Listed below are the change in volume per atom, gap between filled and empty levels and substitution energy of 9 sodium-doped crystals that contain oxygen. The values were calculated with the unnamed plane-wave code at the r2SCAN level.

```
crystal    crystal structure                      defect  change in volume (%)  gap between filled and empty levels (eV)  substitution energy (eV)
ZrO2                  P2_1/c  Na-doped, cell of 24 atoms                 1.818                                     0.755                     12.13
Sr3V2O8                 R-3m  Na-doped, cell of 26 atoms                -0.610                                     0.000                      5.59
BaTiO3                   R3m  Na-doped, cell of 45 atoms                -1.217                                     0.000                      5.11
SrCaTi2O6              I-42m  Na-doped, cell of 40 atoms                 0.273                                     0.000                      4.84
MgO2                    Pa-3  Na-doped, cell of 48 atoms                 1.564                                     0.000                      4.37
Li7TaO6                   R3  Na-doped, cell of 28 atoms                 3.536                                     4.920                      1.38
LiO                 P6_3/mmc  Na-doped, cell of 72 atoms                 1.665                                     2.811                      0.89
LiTaO3                   R3c  Na-doped, cell of 40 atoms                 2.042                                     4.240                      0.68
KCaCO3F                P-6m2  Na-doped, cell of 28 atoms                -2.436                                     5.004                      0.44
```

Averaged over the 3 crystals that contain lithium, the gap between filled and empty levels amounts to 3.990 eV. The average over the rest of the table is 0.960 eV. In most cases, the substitution energy is lower where the gap between filled and empty levels is larger. One counterexample is found in Na-doped ZrO2, whose gap between filled and empty levels is larger than that of Na-doped SrCaTi2O6 (0.755 eV against 0.000 eV) while its substitution energy is higher (12.13 eV against 4.84 eV).

The defects are treated as neutral, and their energies refer to atoms exchanged with the pure elements.